# A data brief on crystals of space group P4mm: minimum direct gaps

The table below gives the minimum direct gaps of 9 crystals of space group P4mm, calculated with PBEsol in GPAW. All geometries had been relaxed with PBE prior to the calculations reported here. Mean atomic masses are derived from the formulas and are not outputs of the calculations.

```
crystal     minimum direct gap (eV)  mean atomic mass (u)
SrTiO3                         2.39                    37
BaTi2PbO6                      2.12                    54
HfTi2Sn3O9                     1.99                    52
ScAlIn2N4                      0.76                    45
Ba2TiPbO6                      1.20                    63
HfTi2Pb3O9                     2.73                    69
CaTi2PbO6                      2.28                    44
YSc2InN4                       0.38                    44
BaTiO3                         2.34                    47
```

There is no clear connection between the minimum direct gap and the mean atomic mass of these crystals. The largest minimum direct gap in the table belongs to HfTi2Pb3O9, at 2.73 eV, and the smallest to YSc2InN4, at 0.38 eV.